For 11 crystals that contain titanium I calculated the density, volume per atom and minimum optical phonon frequency with SevenNet-0, using SevenNet, and collected the results below. The mean atomic mass column isn't a calculated result. It follows directly from the formula.

| crystal | structure | density (g/cm³) | volume per atom (Å³) | min. optical phonon at Γ (cm⁻¹) | mean atomic mass (u) |
|---|---|---|---|---|---|
| TiCrB3 | Cmcm | 5.079 | 8.7 | 119.3 | 26 |
| ZrHfTi2Si4 | Pm | 6.087 | 16.3 | 111.8 | 60 |
| TiAlCo2 | P4/mmm | 6.438 | 12.4 | 109.7 | 48 |
| Ti3Nb2Cr3N8 | Pm | 6.327 | 9.8 | 38.1 | 37 |
| TiCu | C2/m | 6.306 | 14.7 | 25.6 | 56 |
| TiCd2 | P6_3/mmc | 7.530 | 20.0 | 13.9 | 91 |
| TiMnZnO4 | Imma | 4.755 | 11.6 | −104.1 | 33 |
| Sr2HfTiO6 | P4mm | 6.209 | 13.3 | −199.8 | 50 |
| HfTi2MoO8 | Cmm2 | 5.937 | 11.6 | −231.4 | 42 |
| Zr2TiGe3O9 | Amm2 | 4.721 | 13.9 | −253.0 | 39 |
| Gd2TiN3 | Immm | 8.411 | 13.3 | −277.5 | 67 |

Crystals with a larger volume per atom mostly have a higher mean atomic mass as well, though not in every case. This does not hold for TiCu and Gd2TiN3, though: the volume per atom of TiCu is larger (14.7 Å³ compared with 13.3 Å³), yet its mean atomic mass is lower than that of Gd2TiN3 (56 u compared with 67 u). Zr2TiGe3O9 and TiAlCo2 are another exception: Zr2TiGe3O9 has the larger volume per atom (13.9 Å³ against 12.4 Å³), yet its mean atomic mass is lower (39 u against 48 u).

A negative number in the phonon table marks an imaginary frequency. That means the structure is not stable in this form.